Computed change in volume per atom, substitution energy and distance to the site's neighbours for tin-doped crystals that contain antimony

The table lists change in volume per atom, substitution energy and distance to the site's neighbours for 9 tin-doped crystals that contain antimony. All values were calculated with SevenNet-l3i5 in SevenNet 0.13.0.

```
crystal,crystal structure,defect,change in volume (%),substitution energy (eV),mean distance to neighbours (Å)
Al6Sb3AsP2,Cm,"Sn-doped, cell of 48 atoms",1.13,1.159,2.70
SrCuSb,P6_3/mmc,"Sn-doped, cell of 24 atoms",0.19,0.866,2.59
AlInSbP,R3m,"Sn-doped, cell of 28 atoms",2.92,0.808,2.77
Sr2Ti2Sb2OF2,I4/mmm,"Sn-doped, cell of 36 atoms",0.11,0.802,2.92
Ga3Sb2As,P3m1,"Sn-doped, cell of 24 atoms",2.80,0.602,2.82
AlGaSbAs,Pmm2,"Sn-doped, −3% biaxial strain in the (001) plane, cell of 32 atoms",0.24,0.496,2.65
Zr2CuSb3,P-4m2,"Sn-doped, cell of 24 atoms",0.27,0.432,2.88
AgSbO3,Fd-3m,"Sn-doped, cell of 40 atoms",0.23,0.363,2.08
AlGa3InSb5,R3m,"Sn-doped, cell of 30 atoms",-0.09,0.293,2.78
```

In this table, the distance to the site's neighbours does not clearly track the substitution energy. Of these crystals, Sn-doped Sr2Ti2Sb2OF2 has the largest distance to the site's neighbours, at 2.92 Å. Sn-doped AgSbO3 has the smallest distance to the site's neighbours, at 2.08 Å. Sn-doped AlInSbP and Sn-doped AlGa3InSb5 nearly match in distance to the site's neighbours, at 2.77 Å and 2.78 Å. They differ clearly in substitution energy, at 0.808 eV and 0.293 eV. Defect energies are for neutral defects. Atoms are taken from or given to the pure elements.